# Crystals that contain niobium: volume per atom, density and formation energy

For this table we took 11 crystals that contain niobium and ran PBE+D3(BJ) calculations in GPAW to get their volume per atom, density and formation energy. We did not compute the mean atomic mass. We just read it off the chemical formula.

| crystal | mean atomic mass (u) | volume per atom (Å³) | density (g/cm³) | formation energy (eV/atom) |
|---|---|---|---|---|
| Nb2W2Te3Se5 (Pm) | 111 | 22.062 | 8.35 | −0.520 |
| NbReTe2S2 (P-6m2) | 100 | 19.843 | 8.35 | −0.562 |
| NbTeSe (Cm) | 100 | 22.682 | 7.31 | −0.659 |
| NbReSeS3 (P3m1) | 76 | 18.396 | 6.83 | −0.719 |
| NbMo3Se8 (Pmm2) | 84 | 19.901 | 7.04 | −0.722 |
| NbSe2 (P-6m2) | 84 | 20.643 | 6.73 | −0.864 |
| NbWSeS3 (C2/m) | 75 | 18.639 | 6.71 | −0.971 |
| NbW2MoS8 (P3m1) | 68 | 17.619 | 6.39 | −1.023 |
| NbMoS4 (Pmma) | 53 | 17.892 | 4.90 | −1.093 |
| Nb3Br8 (R-3m) | 83 | 25.162 | 5.51 | −1.166 |
| HfNbS4 (P2/m) | 67 | 19.706 | 5.61 | −1.388 |

The 3 crystals that contain tellurium had a mean density of 8.00 g/cm³, compared with 6.21 g/cm³ for the others. When we lined up density against formation energy, the crystals with a higher density mostly had a higher formation energy too, though not in every case. An exception we marked was HfNbS4. Its density of 5.61 g/cm³ was higher than the 4.90 g/cm³ of NbMoS4, but its formation energy of −1.388 eV/atom came out lower than the −1.093 eV/atom of NbMoS4.